The following table reports the Young's modulus, elastic constant C44 and longitudinal speed of sound of 7 crystals of two elements. All values were computed at the PET-OMAD-S level with UPET 0.3.1.

| crystal | Young's modulus (GPa) | C44 (GPa) | longitudinal speed of sound (km/s) |
|---|---|---|---|
| SiC7 (P3m1) | 736 | 293 | 14.89 |
| SnO2 (Pa-3) | 260 | 108 | 6.71 |
| Ta3C2 (R3m) | 229 | 46 | 4.91 |
| AlPd (CsCl type) | 144 | 82 | 5.34 |
| Hf3Ge (Pm-3n) | 132 | 37 | 3.71 |
| BaS (rock salt) | 61 | 16 | 4.17 |
| NaZn2 (P6/mmm) | 50 | 16 | 3.54 |

The Young's modulus tends to be higher where the elastic constant C44 is higher, although the trend is not strict. Not all crystals follow this pattern. The elastic constant C44 is higher for AlPd (82 GPa) than for Ta3C2 (46 GPa), whereas the Young's modulus of AlPd (144 GPa) is lower than that of Ta3C2 (229 GPa).